For 9 crystals of space group Pmmm that contain boron, we collect here the density and lattice parameter a as calculated with PET-OMat-S using UPET. Only the mean atomic mass is not computed here. It is fixed by the formula of each crystal.

| crystal | density (g/cm³) | mean atomic mass (u) | a (Å) |
|---|---|---|---|
| ScAlB4 | 3.480 | 19.20 | 3.085 |
| TiAlB4 | 3.846 | 19.68 | 3.024 |
| ZrAlB4 | 4.716 | 26.91 | 3.119 |
| NbAlB4 | 5.037 | 27.19 | 3.063 |
| ZnGeB4 | 5.121 | 30.21 | 3.059 |
| NbMnB4 | 6.099 | 31.85 | 3.060 |
| HfAlB4 | 7.413 | 41.45 | 3.095 |
| Zr2HfMoB8 | 7.684 | 45.28 | 3.140 |
| Cr3TlB4 | 8.153 | 50.45 | 2.966 |

- The lattice parameter a spans from 2.966 Å for Cr3TlB4 up to 3.140 Å for Zr2HfMoB8.
- Knowing the density of a crystal here tells us little about its lattice parameter a.
- The series TiAlB4 3.024 Å, ZrAlB4 3.119 Å, HfAlB4 3.095 Å shows no steady trend in the lattice parameter a as one element moves down its group.